Gap between filled and empty levels and maximum atomic spin moment for a set of point defects in crystals that contain sulfur

The gap between filled and empty levels and maximum atomic spin moment given here for 6 point defects in crystals that contain sulfur came from PBEsol calculations run in CP2K. Relaxed structures were taken from prior r2SCAN calculations.

```
crystal    crystal structure                                     defect  gap between filled and empty levels (eV)  max. spin moment of an atom (μB)
Pt2SnS6                    –          Br-doped, sheet, cell of 27 atoms                                      0.26                               0.4
Cu2ZnSnS4              I-42m                 Mn-doped, cell of 32 atoms                                      0.00                               4.1
ZrPtSe2S2                  –                             12.5% I, sheet                                      0.12                               0.4
LiHS                  Pmc2_1  H vacancy (site 1 of 2), cell of 23 atoms                                      0.00                               0.9
ZnS                   P6_3mc                  V-doped, cell of 48 atoms                                      0.00                               2.9
Na2SO4                  Fddd                 Cd-doped, cell of 28 atoms                                      0.13                               0.8
```

Where the gap between filled and empty levels was larger, the maximum atomic spin moment was mostly smaller. Cd-doped Na2SO4 and ZrPtSe2S2 with 12.5% I did not fit this. The gap between filled and empty levels of Cd-doped Na2SO4 was larger (0.13 eV against 0.12 eV), but its maximum atomic spin moment, 0.8 μB, was larger than the 0.4 μB of ZrPtSe2S2 with 12.5% I.